Calculated defect formation energy, outward shift of the neighbours and maximum shift of a host atom for point defects in crystals that contain phosphorus

Calculated with PET-OMAD-S in UPET, the defect formation energy, outward shift of the neighbours and maximum shift of a host atom of 6 point defects in crystals that contain phosphorus are listed here.

```
crystal    crystal structure                                                                      defect  defect formation energy (eV)  mean outward shift of neighbours (Å)  max. shift of a host atom (Å)
GaPt5P                P4/mmm                                                Ga vacancy, cell of 27 atoms                         2.541                                −0.012                          0.026
AlInP2                Pmc2_1                                         Al-on-In antisite, cell of 32 atoms                        −0.672                                −0.139                          0.143
Ga2SbP                   R3m                           Ga-on-Sb antisite (site 1 of 2), cell of 32 atoms                         0.864                                −0.143                          0.156
Mg2Ni3P                 R-3m                                          P-on-Mg antisite, cell of 24 atoms                         0.747                                −0.009                          0.198
GaIn2AsP2               P3m1                                         In-on-As antisite, cell of 24 atoms                         1.905                                 0.115                          0.219
MoP                NiAs type  Mo-on-P antisite, +1% biaxial strain in the (0001) plane, cell of 36 atoms                         5.895                                 0.154                          0.283
```

Broadly, outward shift of the neighbours rises with maximum shift of a host atom. The tendency fails for the Ga-on-Sb antisite in Ga2SbP and the Ga vacancy in GaPt5P: maximum shift of a host atom 0.156 Å against 0.026 Å, outward shift of the neighbours −0.143 Å against −0.012 Å. The crystal with the larger maximum shift of a host atom, the Ga-on-Sb antisite in Ga2SbP, has the smaller outward shift of the neighbours. The largest maximum shift of a host atom is that of the Mo-on-P antisite in MoP, at 0.283 Å, and the smallest is that of the Ga vacancy in GaPt5P, at 0.026 Å. The 3 crystals that contain gallium have a mean maximum shift of a host atom of 0.134 Å, the others one of 0.208 Å. The defects carry no charge, and their energies assume exchange of atoms with the pure elements.